The formation energy, maximum zone-centre phonon frequency without LO shift and Debye temperature of 11 crystals that contain aluminium appear in the table that follows. They come from calculations with SevenNet-0, carried out in SevenNet.

| crystal | structure | formation energy (eV/atom) | max. phonon at Γ, no LO shift (cm⁻¹) | elastic Debye temperature (K) |
|---|---|---|---|---|
| Al3InO6 | C2/m | -2.5974 | 829.15 | 612 |
| AlGaIn2O6 | R3 | -1.9833 | 625.16 | 496 |
| VAl2Mo5 | P-4m2 | -0.2464 | 310.71 | 424 |
| ZnAl3FeNi3 | P4mm | -0.5025 | 332.44 | 405 |
| La2YAlO6 | C2/m | -3.3523 | 659.47 | 390 |
| Rb2Al2SO3 | R-3m | -2.2413 | 932.68 | 367 |
| Al4Co2PtRu | Cmmm | -0.7870 | 376.28 | 365 |
| AlRh | CsCl type | -1.1119 | 235.13 | 364 |
| TaMnAlRu | F-43m | -0.5539 | 305.24 | 321 |
| ScAlGaInSe6 | Cm | -0.8151 | 271.57 | 175 |
| AlInBiAs | Pm | -0.1250 | 285.10 | 158 |

The Debye temperature and the maximum zone-centre phonon frequency without LO shift broadly rise together: the crystals with a higher Debye temperature are, for the most part, those with a higher maximum zone-centre phonon frequency without LO shift. This does not hold for every pair. Although the Debye temperature of AlGaIn2O6 (496 K) is higher than that of Rb2Al2SO3 (367 K), the maximum zone-centre phonon frequency without LO shift of AlGaIn2O6 is lower: 625.16 cm⁻¹ against 932.68 cm⁻¹. No crystal in the table exceeds the maximum zone-centre phonon frequency without LO shift of Rb2Al2SO3, which is 932.68 cm⁻¹, and none falls below that of AlRh, which is 235.13 cm⁻¹.